Calculated values of defect formation energy, maximum shift of a host atom, outward shift of the neighbours and maximum gap near the Fermi level for point defects in crystals that contain germanium

Listed below are 11 point defects in crystals that contain germanium. For each, the defect formation energy, maximum shift of a host atom, outward shift of the neighbours and maximum gap near the Fermi level were obtained by calculation with PBE in VASP.

| crystal | crystal structure | defect | defect formation energy (eV) | max. shift of a host atom (Å) | mean outward shift of neighbours (Å) | max. gap near the Fermi level (eV) |
|---|---|---|---|---|---|---|
| HfGe2SnO8 | I-4 | O vacancy (2-fold site), cell of 23 atoms | 3.65 | 0.3 | -0.325 | 1.60 |
| SiGeO4 | I-4 | O vacancy, cell of 29 atoms | 3.75 | 0.6 | -0.294 | 4.26 |
| Si2Ge | P3m1 | Si-on-Ge antisite (site 2 of 4), cell of 48 atoms | -0.11 | 0.0 | -0.041 | 0.54 |
| Ge3Sn3N8 | Pm | N vacancy (site 5 of 8), cell of 27 atoms | 1.90 | 0.1 | -0.032 | 0.54 |
| HfGeSn2O8 | Imm2 | Hf-on-Sn antisite (site 1 of 2), cell of 36 atoms | -5.83 | 0.0 | -0.009 | 1.69 |
| Si2GeN4 | Imma | N vacancy (next to 2 Ge and 2 Si), cell of 27 atoms | 3.62 | 0.1 | 0.004 | 0.90 |
| Si3Ge3N8 | R3 | Ge vacancy, cell of 27 atoms | 7.85 | 0.1 | 0.022 | 2.14 |
| Si3GeSn2N8 | C2 | Ge-on-Si antisite (site 1 of 2), cell of 28 atoms | 2.44 | 0.1 | 0.097 | 1.63 |
| Mg2GeSnO6 | R3 | Sn-on-Ge antisite, cell of 40 atoms | 0.35 | 0.2 | 0.123 | 2.97 |
| Zr2SiGeO8 | I-4 | Zr vacancy (site 2 of 2), cell of 23 atoms | 16.56 | 0.3 | 0.138 | 3.54 |
| Si5GeN8 | I-4 | Si-on-N antisite (next to 3 Si), cell of 28 atoms | 6.95 | 0.5 | 0.347 | 1.97 |

The highest defect formation energy in the table belongs to the Zr vacancy in Zr2SiGeO8, with 16.56 eV, and the lowest to the Hf-on-Sn antisite in HfGeSn2O8, with -5.83 eV. A larger maximum shift of a host atom goes, as a rule, with a higher defect formation energy.

A counterexample is provided by the O vacancy in HfGe2SnO8 and the Ge vacancy in Si3Ge3N8. The maximum shift of a host atom is 0.3 Å for the O vacancy in HfGe2SnO8 and 0.1 Å for the Ge vacancy in Si3Ge3N8, so that of the O vacancy in HfGe2SnO8 is larger. The defect formation energy is 3.65 eV for the O vacancy in HfGe2SnO8 and 7.85 eV for the Ge vacancy in Si3Ge3N8, so that of the O vacancy in HfGe2SnO8 is lower. Another case of this kind concerns the O vacancy in SiGeO4 and the Zr vacancy in Zr2SiGeO8. Although the maximum shift of a host atom of the O vacancy in SiGeO4 (0.6 Å) is larger than that of the Zr vacancy in Zr2SiGeO8 (0.3 Å), the defect formation energy of the O vacancy in SiGeO4, 3.75 eV, is lower than the 16.56 eV found for the Zr vacancy in Zr2SiGeO8.

The defect energies are for neutral defects, with atoms exchanged with the pure elements.